# Calculated values of maximum shift of a host atom and gap between filled and empty levels for oxygen interstitials in crystals that contain sulfur

Using VASP 6.6.1 with PBE+D3(BJ), I obtained the maximum shift of a host atom and gap between filled and empty levels of 11 oxygen interstitials in crystals that contain sulfur, listed in the table below.

| crystal | crystal structure | defect | max. shift of a host atom (Å) | gap between filled and empty levels (eV) |
|---|---|---|---|---|
| ZrSnSeS3 | P3m1 | O interstitial, cell of 25 atoms | 2.104 | 0.58 |
| W3MoSe6S2 | P3m1 | O interstitial, cell of 37 atoms | 1.564 | 0.61 |
| W2SeS3 | P3m1 | O interstitial, cell of 25 atoms | 1.414 | 0.66 |
| WMoSe2S2 | P-6m2 | O interstitial, cell of 25 atoms | 1.388 | 0.71 |
| HfSnSe3S | P3m1 | O interstitial, cell of 25 atoms | 1.226 | 0.15 |
| ZrHfSeS3 | P3m1 | O interstitial, cell of 25 atoms | 0.976 | 0.44 |
| W2MoS6 | Cm | O interstitial, cell of 28 atoms | 0.803 | 0.82 |
| TiSnSeS3 | P3m1 | O interstitial, cell of 25 atoms | 0.791 | 0.24 |
| WMoS4 | R3m | O interstitial, cell of 25 atoms | 0.456 | 0.53 |
| SeS | P2 | O interstitial, cell of 25 atoms | 0.446 | 0.85 |
| Sn4SeS7 | Cm | O interstitial, cell of 25 atoms | 0.398 | 0.60 |

For these crystals, knowing the gap between filled and empty levels says little about the maximum shift of a host atom. In this set, the maximum shift of a host atom is largest for the O interstitial in ZrSnSeS3 and smallest for the O interstitial in Sn4SeS7.